### Crystals of space group P3m1 that contain germanium: calculated elastic constant C44 and Debye temperature

For 16 crystals of space group P3m1 that contain germanium, the following table gives the elastic constant C44 and Debye temperature. These values come from calculations with GFN1-xTB, carried out in tblite.

```json
[
  {"crystal": "Ge11Pb", "C44 (GPa)": 23, "elastic Debye temperature (K)": 243.2},
  {"crystal": "Si2Ge3C", "C44 (GPa)": 34, "elastic Debye temperature (K)": 315.5},
  {"crystal": "Si7Ge2Sn7", "C44 (GPa)": 12, "elastic Debye temperature (K)": 218.5},
  {"crystal": "Si5Ge6Sn", "C44 (GPa)": 30, "elastic Debye temperature (K)": 333.3},
  {"crystal": "SiGeSn2", "C44 (GPa)": 18, "elastic Debye temperature (K)": 227.3},
  {"crystal": "TaSi3Ge2C2", "C44 (GPa)": 22, "elastic Debye temperature (K)": 294.6},
  {"crystal": "Si3Ge3Sn2", "C44 (GPa)": 18, "elastic Debye temperature (K)": 229.7},
  {"crystal": "Ge5PbC6", "C44 (GPa)": 79, "elastic Debye temperature (K)": 525.2},
  {"crystal": "Ge15Pb", "C44 (GPa)": 25, "elastic Debye temperature (K)": 255.0},
  {"crystal": "SiGe3Sn2", "C44 (GPa)": 19, "elastic Debye temperature (K)": 212.6},
  {"crystal": "Si7Ge5", "C44 (GPa)": 30, "elastic Debye temperature (K)": 394.6},
  {"crystal": "Si7GeSnC7", "C44 (GPa)": 66, "elastic Debye temperature (K)": 698.1},
  {"crystal": "Si2GeSn3", "C44 (GPa)": 18, "elastic Debye temperature (K)": 234.2},
  {"crystal": "Ge5Sn2C", "C44 (GPa)": 20, "elastic Debye temperature (K)": 193.7},
  {"crystal": "Ge5Sn7", "C44 (GPa)": 16, "elastic Debye temperature (K)": 166.7},
  {"crystal": "Si5GeSn2", "C44 (GPa)": 24, "elastic Debye temperature (K)": 309.9}
]
```

On the whole, the elastic constant C44 and the Debye temperature rise together: where the elastic constant C44 is higher, the Debye temperature is mostly higher too, with some exceptions. Ge5Sn2C and SiGeSn2 run against this tendency. Ge5Sn2C has the higher elastic constant C44 (20 GPa against 18 GPa), while its Debye temperature of 193.7 K is lower than the 227.3 K of SiGeSn2. The elastic constant C44 ranges from 12 GPa for Si7Ge2Sn7 up to 79 GPa for Ge5PbC6, so these two crystals mark the lowest and the highest elastic constant C44 in the table.